**Results for crystals of four elements: band gap on the k-point mesh and formation energy**

This table holds calculated band gap on the k-point mesh and formation energy for 10 crystals of four elements. The calculations used PBE+U and were run in VASP 6.6.1. Zero stands for any gap under 0.1 eV.

| crystal | structure | gap on the k-point mesh (eV) | formation energy (eV/atom) |
|---|---|---|---|
| Y2NiRuO6 | P2_1/c | 0.0 | -2.68 |
| Y2CoAsO7 | Imma | 1.4 | -2.72 |
| MnZn2FeF10 | P2_1/c | 2.3 | -2.64 |
| Cs2RbVO3 | P2_1/c | 0.9 | -1.83 |
| Rb2VGe3O9 | P6_3/m | 1.7 | -2.22 |
| MnNiBi2O6 | P2_1/c | 0.6 | -1.63 |
| Cs3Cd2CoF9 | Amm2 | 2.6 | -2.68 |
| RbNa2Ni3F9 | P6_3/mmc | 5.3 | -2.57 |
| ZnCdFeF6 | Cc | 1.6 | -2.55 |
| Rb2VMnF8 | P2/c | 0.8 | -3.09 |

The highest formation energy in the table belongs to MnNiBi2O6 (-1.63 eV/atom), the lowest to Rb2VMnF8 (-3.09 eV/atom). Knowing the band gap on the k-point mesh of a crystal in this set says little about its formation energy. Averaged over the 5 crystals that contain oxygen, the formation energy is -2.22 eV/atom. For the rest it is -2.71 eV/atom.